Films with (001) faces: work function, surface energy and mean nearest-neighbour distance

For 12 films with (001) faces, work function, surface energy and mean nearest-neighbour distance were calculated with LDA, using VASP 6.6.1. The results are tabulated below.

\begin{tabular}{lrrrrr}
\hline
crystal & crystal structure & film & work function (eV) & surface energy (J/m²) & mean nearest-neighbour distance (Å) \\
\hline
NbC(001) & rock salt & 8.9 Å & 3.89 & 1.828 & 2.1227 \\
MnSi(001) & P2\_13 & 4.4 Å & 4.66 & 2.742 & 2.3125 \\
PdAs2(001) & C2/c & 10.6 Å & 4.99 & 1.439 & 2.4267 \\
AlRu(001) & P2\_13 & 7.1 Å & 4.76 & 2.543 & 2.4619 \\
Cu(001) & fcc & 7.1 Å & 4.97 & 1.985 & 2.4634 \\
Ni3CuPt2(001) & P2/m & 6.2 Å & 5.81 & 2.035 & 2.4906 \\
WSi2(001) & I4/mmm & 7.8 Å & 4.70 & 2.780 & 2.5356 \\
SeS(001) & P4/mmm & 16.5 Å & 5.70 & 0.253 & 2.5942 \\
PtSn4(001) & Ccce & 9.6 Å & 4.60 & 0.877 & 2.6645 \\
W(001) & bcc & 14.1 Å & 4.40 & 4.374 & 2.6717 \\
Zr2Au(001) & I4/mmm & 5.7 Å & 4.06 & 2.430 & 2.8835 \\
GdSb(001) & rock salt & 12.2 Å & 4.34 & 0.710 & 3.0296 \\
\hline
\end{tabular}

Work function ranges from 3.89 eV for NbC(001) to 5.81 eV for Ni3CuPt2(001). In this set, mean nearest-neighbour distance does not follow work function in any clear way.